# Minimum direct gap, volume per atom, formation energy and density of crystals of space group Amm2: calculated values

The table below lists the minimum direct gap, volume per atom, formation energy and density of 7 crystals of space group Amm2, as they were calculated with vdW-DF in SIESTA.

```
crystal     minimum direct gap (eV)  volume per atom (Å³)  formation energy (eV/atom)  density (g/cm³)
Zr2HfTiSe8                     0.66                 28.99                      −1.258            4.967
Zr2HfTiO8                      2.82                 11.62                      −3.515            6.394
CaHf2SnO6                      3.40                 14.70                      −3.210            6.911
ScNbPb2O6                      2.83                 14.86                      −2.505            7.245
SrHf2SnO6                      3.48                 14.83                      −3.258            7.384
ScTaPb2O6                      2.91                 14.67                      −2.573            8.335
Hf2SnPbO6                      2.63                 15.02                      −2.822            8.609
```

The values of the volume per atom spanned the range between Zr2HfTiO8, with 11.62 Å³, and Zr2HfTiSe8, with 28.99 Å³. Crystals with a larger volume per atom tended to have a higher formation energy as well. One exception was SrHf2SnO6: its volume per atom was larger than that of ScTaPb2O6 (14.83 Å³ against 14.67 Å³), yet its formation energy, −3.258 eV/atom, was lower than the −2.573 eV/atom of ScTaPb2O6. Calculations of this kind did not show whether all of these crystals could be made, and some of them existed only on paper.